The ionisation energy, band gap, mean nearest-neighbour distance and electron affinity of 9 films with (0001) faces are shown below. They were computed with GPAW at the PBE level.

\begin{tabular}{lrrrrrr}
\hline
crystal & crystal structure & film & ionisation energy (eV) & band gap (eV) & mean nearest-neighbour distance (Å) & electron affinity (eV) \\
\hline
K2O(0001) & P-3 & 18.1 Å & 1.813 & 0.61 & 2.623 & 1.200 \\
Na3P(0001) & P6\_3/mmc & 13.3 Å & 2.659 & 0.47 & 2.900 & 2.191 \\
Ti3Se4(0001) & P6\_3/m & 5.3 Å & 4.527 & 0.18 & 2.498 & 4.343 \\
InCu3O2(0001) & R-3m & 6.5 Å & 4.726 & 0.91 & 1.945 & 3.821 \\
Cu3AgO2(0001) & – & 12 Å, O at the surface & 5.359 & 0.81 & 1.930 & 4.544 \\
In2Rh4S9(0001) & – & 8 Å, In at the surface & 5.368 & 1.02 & 2.359 & 4.353 \\
Ge5S4O6(0001) & – & 10 Å, S at the surface & 5.449 & 1.14 & 1.892 & 4.305 \\
Al2Rh4S9(0001) & – & 8 Å, Al at the surface & 6.100 & 0.83 & 2.337 & 5.271 \\
In2S3(0001) & R-3c & 11.9 Å & 6.748 & 0.92 & 2.584 & 5.830 \\
\hline
\end{tabular}

Most crystals with a higher ionisation energy also show a larger electron affinity. Ge5S4O6(0001) goes against this tendency when set beside Cu3AgO2(0001). Its ionisation energy is higher (5.449 eV against 5.359 eV). Its electron affinity is smaller (4.305 eV against 4.544 eV). The 4 crystals that contain sulfur have a mean ionisation energy of 5.916 eV. The others have a mean of 3.817 eV.